The table below lists the density of states near the Fermi level and work function of 14 films with (010) faces, all calculated with AM05 in SIESTA 5.4.2. These calculations start from structures that had already been relaxed with PBE.

```json
[
  {"crystal": "TiSi(010)", "crystal structure": "Cmmm", "film": "8.4 Å", "DOS within 0.2 eV of the Fermi level (states/eV per atom)": 0.880, "work function (eV)": 3.282},
  {"crystal": "Hf2TaNbC4(010)", "crystal structure": "C2/m", "film": "6.4 Å", "DOS within 0.2 eV of the Fermi level (states/eV per atom)": 0.414, "work function (eV)": 3.412},
  {"crystal": "HfCo2WSi2(010)", "crystal structure": "Pmc2_1", "film": "21.2 Å", "DOS within 0.2 eV of the Fermi level (states/eV per atom)": 0.602, "work function (eV)": 3.451},
  {"crystal": "CoNiSiGe(010)", "crystal structure": "Pmc2_1", "film": "11.8 Å", "DOS within 0.2 eV of the Fermi level (states/eV per atom)": 0.389, "work function (eV)": 3.956},
  {"crystal": "NbMo(010)", "crystal structure": "Cmmm", "film": "11.5 Å", "DOS within 0.2 eV of the Fermi level (states/eV per atom)": 0.844, "work function (eV)": 4.062},
  {"crystal": "AlNiCu(010)", "crystal structure": "Imm2", "film": "5.0 Å", "DOS within 0.2 eV of the Fermi level (states/eV per atom)": 0.501, "work function (eV)": 4.163},
  {"crystal": "Nb3AsP2(010)", "crystal structure": "Imm2", "film": "5.1 Å", "DOS within 0.2 eV of the Fermi level (states/eV per atom)": 0.927, "work function (eV)": 4.188},
  {"crystal": "NiPdSi2(010)", "crystal structure": "Pmc2_1", "film": "17.8 Å", "DOS within 0.2 eV of the Fermi level (states/eV per atom)": 0.416, "work function (eV)": 4.212},
  {"crystal": "TiVSi4(010)", "crystal structure": "Amm2", "film": "5.2 Å", "DOS within 0.2 eV of the Fermi level (states/eV per atom)": 0.729, "work function (eV)": 4.266},
  {"crystal": "TaWMo(010)", "crystal structure": "–", "film": "14 Å, Mo at the surface", "DOS within 0.2 eV of the Fermi level (states/eV per atom)": 0.640, "work function (eV)": 4.351},
  {"crystal": "TiTaSi4(010)", "crystal structure": "Amm2", "film": "5.3 Å", "DOS within 0.2 eV of the Fermi level (states/eV per atom)": 0.622, "work function (eV)": 4.362},
  {"crystal": "WMoSi4(010)", "crystal structure": "Cmmm", "film": "3.9 Å", "DOS within 0.2 eV of the Fermi level (states/eV per atom)": 1.108, "work function (eV)": 4.390},
  {"crystal": "TiSi2(010)", "crystal structure": "Fddd", "film": "10.3 Å", "DOS within 0.2 eV of the Fermi level (states/eV per atom)": 0.571, "work function (eV)": 4.409},
  {"crystal": "Ta2ReW2Mo(010)", "crystal structure": "–", "film": "14 Å, Re at the surface", "DOS within 0.2 eV of the Fermi level (states/eV per atom)": 0.570, "work function (eV)": 4.462}
]
```

The work function does not follow the density of states near the Fermi level in any recognisable pattern across this set. Taken as a group, the 4 crystals that contain molybdenum have a mean work function of 4.316 eV, the others one of 3.970 eV.